Each row of the table is one of 11 crystals that contain hafnium, and the columns give the density and volume per atom. All values come from calculations with PBE, run in VASP.

| crystal | density (g/cm³) | volume per atom (Å³) |
|---|---|---|
| Hf2CoPd3Si4 (C222) | 9.2 | 15.26 |
| Sr2HfPbO6 (P4/mmm) | 7.3 | 14.88 |
| Ba2SrHf3O9 (P4/mmm) | 7.9 | 14.61 |
| Hf3SnPb2O9 (P4/mmm) | 9.4 | 14.27 |
| Hf5C2N3 (R-3m) | 13.2 | 12.04 |
| ScHf3N4 (Pm-3m) | 11.4 | 11.58 |
| Hf3SiO8 (P2/m) | 8.3 | 11.53 |
| Hf3SnO8 (P-4m2) | 9.5 | 11.44 |
| Hf3TiN4 (Pmm2) | 11.8 | 11.22 |
| HfMoO4 (P2_1) | 8.4 | 11.10 |
| HfV3C4 (C2/m) | 8.0 | 9.89 |

There is no clear connection between the volume per atom and the density among these crystals. The density of a crystal follows from two numbers: the mean atomic mass and the volume per atom. Dividing the first by the second and multiplying by 1.6605 converts u per Å³ into g/cm³.